Crystals that contain copper: computed densities of states near the Fermi level

We calculated the densities of states near the Fermi level of 10 crystals that contain copper. The method was AM05, and the program was SIESTA. The results are in the table. The crystal structures had been relaxed with PBEsol before these calculations. The mean atomic mass came from the formula alone, not from the calculations.

\begin{tabular}{lrrr}
\hline
crystal & structure & DOS within 0.2 eV of the Fermi level (states/eV per atom) & mean atomic mass (u) \\
\hline
CoCu & R-3m & 1.02 & 61 \\
Ba2CuWSe6 & I4/m & 0.59 & 100 \\
LaCu2 & P6/mmm & 0.59 & 89 \\
Cu2PI & R-3m & 0.53 & 71 \\
Al3Cu & R-3m & 0.41 & 36 \\
Cu4SbAs & P4mm & 0.31 & 75 \\
Al2CuPt & P2\_1 & 0.26 & 78 \\
Al3NiCuPt & P3m1 & 0.25 & 66 \\
Ba2CuTeSe6 & I4/m & 0.24 & 94 \\
La2CuO4 & I4/mmm & 0.18 & 58 \\
\hline
\end{tabular}

No clear pattern connected density of states near the Fermi level with mean atomic mass among these crystals. The density of states near the Fermi level was highest for CoCu (1.02 states/eV per atom) and lowest for La2CuO4 (0.18 states/eV per atom).